Calculated band gaps of crystals of space group C2/m that contain oxygen

The table lists the band gaps of 11 crystals of space group C2/m that contain oxygen, calculated with PBEsol in FLEUR. The mean atomic mass follows from the formula alone and does not come from the calculations.

```
crystal       band gap (eV)  mean atomic mass (u)
AlGaCu2O4               1.4                    36
CoRuBi2O6               0.0                    67
BaBiO3                  0.0                    79
ScAlCu2O4               2.0                    33
Na2GaCoO4               1.1                    30
Zn2AlGa2InO8            2.2                    39
ScInO3                  2.9                    42
MgZn2CdSn2O8            0.5                    45
MgZn2O3                 1.7                    34
Li3Al2NiO6              0.4                    19
Li2HfO3                 4.6                    40
```

In this table, the mean atomic mass and the band gap show no clear relation. Calculations such as these cannot show whether every crystal in the set can be made. Some are known only on paper.